All distance to the site's neighbours and density of states near the Fermi level values in the following table come from PBEsol calculations in VASP. The table covers 11 point defects in crystals that contain tantalum.

<table>
<tr><th>crystal</th><th>crystal structure</th><th>defect</th><th>mean distance to neighbours (Å)</th><th>DOS within 0.4 eV of the Fermi level (states/eV per atom)</th></tr>
<tr><td>Ta6SiGe</td><td>Pm-3</td><td>Al-doped, cell of 32 atoms</td><td>2.888</td><td>0.9</td></tr>
<tr><td>Ta2WMo</td><td>C2/m</td><td>20% Bi</td><td>2.878</td><td>0.7</td></tr>
<tr><td>Ti3TaSi4</td><td>Pmmm</td><td>8.33% Hf</td><td>2.811</td><td>0.6</td></tr>
<tr><td>Ta3WMo3</td><td>R3m</td><td>Sc-doped, −2.25% biaxial strain in the (0001) plane, cell of 28 atoms</td><td>2.943</td><td>0.6</td></tr>
<tr><td>TaPt3</td><td>Pmmn</td><td>4.17% Zn</td><td>2.773</td><td>0.5</td></tr>
<tr><td>TaNbN</td><td>Cm</td><td>11.1% S</td><td>2.304</td><td>0.5</td></tr>
<tr><td>ZrTaPb2O6</td><td>P4/mmm</td><td>8.33% N</td><td>1.927</td><td>0.3</td></tr>
<tr><td>TiTa2C3</td><td>P-3m1</td><td>B-doped, cell of 24 atoms</td><td>2.240</td><td>0.3</td></tr>
<tr><td>ZrTa2C3</td><td>P-3m1</td><td>N-doped, cell of 36 atoms</td><td>2.290</td><td>0.3</td></tr>
<tr><td>Hf2Ta2NbC5</td><td>C2/m</td><td>S-doped, cell of 30 atoms</td><td>2.455</td><td>0.3</td></tr>
<tr><td>TaNb3N4</td><td>Pmm2</td><td>8.33% V</td><td>2.155</td><td>0.2</td></tr>
</table>

I see a tendency for density of states near the Fermi level and distance to the site's neighbours to go up together, with some exceptions. There are exceptions, such as Ta2WMo with 20% Bi and Sc-doped Ta3WMo3: Ta2WMo with 20% Bi has the higher density of states near the Fermi level (0.7 states/eV per atom against 0.6 states/eV per atom), yet its distance to the site's neighbours is smaller (2.878 Å against 2.943 Å). The distance to the site's neighbours ranges from 1.927 Å for ZrTaPb2O6 with 8.33% N up to 2.943 Å for Sc-doped Ta3WMo3.